## Gallium-doped crystals that contain silicon: change in volume per atom and maximum atomic spin moment

The table below gives change in volume per atom and maximum atomic spin moment for 7 gallium-doped crystals that contain silicon, all calculated with r2SCAN+rVV10 using the unnamed code.

| crystal | crystal structure | defect | change in volume (%) | max. spin moment of an atom (μB) |
|---|---|---|---|---|
| SiC2N4 | Pn-3m | Ga-doped, cell of 56 atoms | −4.7 | 0.3 |
| Co3Si | P6_3/mmc | Ga-doped, cell of 24 atoms | 5.4 | 1.4 |
| MnCo2Si | Heusler | Ga-doped, cell of 32 atoms | 0.5 | 3.1 |
| In2Si2O7 | C2/m | Ga-doped, cell of 44 atoms | 1.6 | 0.4 |
| SiO2 | I-42d | Ga-doped, cell of 48 atoms | 1.6 | 0.1 |
| YScSi2O7 | C2 | Ga-doped, cell of 33 atoms | 2.0 | 0.6 |
| ZrSiO4 | I4_1/amd | Ga-doped, cell of 36 atoms | 2.0 | 0.1 |

Averaged over the 4 crystals that contain oxygen, the maximum atomic spin moment is 0.3 μB, against 1.6 μB for the rest. In this set, change in volume per atom and maximum atomic spin moment do not seem to be related in any clear way.